**Calculated band gap and mean nearest-neighbour distance for crystals of space group I-4 that contain selenium**

This brief collects calculated values of band gap and mean nearest-neighbour distance for 15 crystals of space group I-4 that contain selenium. All calculations were done with PBEsol in VASP 6.6.1.

| crystal | band gap (eV) | mean nearest-neighbour distance (Å) |
|---|---|---|
| Ga4Ge2SeS | 0.491 | 2.43 |
| Hg5Te4Se | 0.000 | 2.75 |
| Li2GePbSe4 | 0.656 | 2.50 |
| HfHg2Se4 | 0.970 | 2.56 |
| ZnAlGaSe4 | 1.891 | 2.42 |
| BPSe4 | 0.912 | 2.09 |
| Zn5Te4Se | 1.184 | 2.54 |
| ZnAlInSe4 | 1.446 | 2.45 |
| Ga4Si2SeS | 1.101 | 2.40 |
| MnGaCu2Se4 | 0.000 | 2.39 |
| AlInAg2Se4 | 0.446 | 2.48 |
| Cd5Te4Se | 0.579 | 2.73 |
| CdCuAgGeSe4 | 0.000 | 2.44 |
| VGaCu2Se4 | 0.290 | 2.39 |
| MgAlGaSe4 | 2.220 | 2.43 |

The mean nearest-neighbour distance ranges from 2.09 Å for BPSe4 to 2.75 Å for Hg5Te4Se. In this table, the mean nearest-neighbour distance and the band gap show no clear relation to each other.

For Ga4Si2SeS and MnGaCu2Se4, the mean nearest-neighbour distance is almost the same (2.40 Å against 2.39 Å), whereas the band gap differs clearly (1.101 eV against 0.000 eV). The mean nearest-neighbour distance grows steadily as one element is replaced by the next heavier member of its group (Zn5Te4Se 2.54 Å, Cd5Te4Se 2.73 Å, Hg5Te4Se 2.75 Å).